# Calculated minimum optical phonon frequency, formation energy and density of crystals that contain chlorine

For 14 crystals that contain chlorine, the table reports minimum optical phonon frequency, formation energy and density as obtained from calculations with PET-OMat-S+D3(BJ). These calculations were carried out in UPET 0.3.1.

\begin{tabular}{lrrrr}
\hline
crystal & structure & min. optical phonon at Γ (cm⁻¹) & formation energy (eV/atom) & density (g/cm³) \\
\hline
Hf2BrN2Cl & Pmm2 & 58.74 & -1.99 & 6.919 \\
InAuCl4 & R-3m & -104.31 & -0.80 & 4.998 \\
Cd2AsCl & R3m & 27.25 & -0.39 & 4.749 \\
LiInNCl & R3m & 38.53 & -0.82 & 4.603 \\
InAgCl4 & R-3m & -99.28 & -0.95 & 4.290 \\
HfSnCl8 & P2 & 39.61 & -1.68 & 3.501 \\
TaInCl8 & P2 & 44.02 & -1.50 & 3.458 \\
HfVCl8 & P2 & 41.36 & -1.76 & 3.307 \\
TaAsCl8 & P2 & -39.55 & -1.38 & 3.268 \\
LiInCl4 & R-3m & -98.61 & -1.41 & 3.252 \\
CsKGe2Cl6 & P4/mmm & -108.72 & -1.58 & 3.058 \\
TaAlCl8 & P2 & 50.49 & -1.68 & 2.900 \\
ScAlCl6 & R3 & 94.26 & -2.12 & 2.463 \\
MgB2Cl8 & P-3m1 & -67.76 & -1.27 & 2.027 \\
\hline
\end{tabular}

At 94.26 cm⁻¹, the minimum optical phonon frequency of ScAlCl6 is the highest in the set. At -108.72 cm⁻¹, that of CsKGe2Cl6 is the lowest. The data show a tendency for the formation energy and the minimum optical phonon frequency to move in opposite directions. A crystal with a higher formation energy mostly has a lower minimum optical phonon frequency. Cd2AsCl runs against this tendency when compared with CsKGe2Cl6. Its formation energy is higher, with -0.39 eV/atom as opposed to -1.58 eV/atom. Its minimum optical phonon frequency, however, is higher, with 27.25 cm⁻¹ as opposed to -108.72 cm⁻¹. The tendency also fails for LiInNCl and LiInCl4. Of the two, LiInNCl has the higher formation energy, at -0.82 eV/atom, while LiInCl4 has -1.41 eV/atom. The minimum optical phonon frequency of LiInNCl, at 38.53 cm⁻¹, is higher than that of LiInCl4, at -98.61 cm⁻¹. Averaged over the 3 crystals that contain hafnium, the minimum optical phonon frequency is 46.57 cm⁻¹. For the rest of the table the mean is -23.97 cm⁻¹. In the table, a negative phonon frequency denotes an imaginary frequency. Such a frequency shows that the structure is not stable in this form.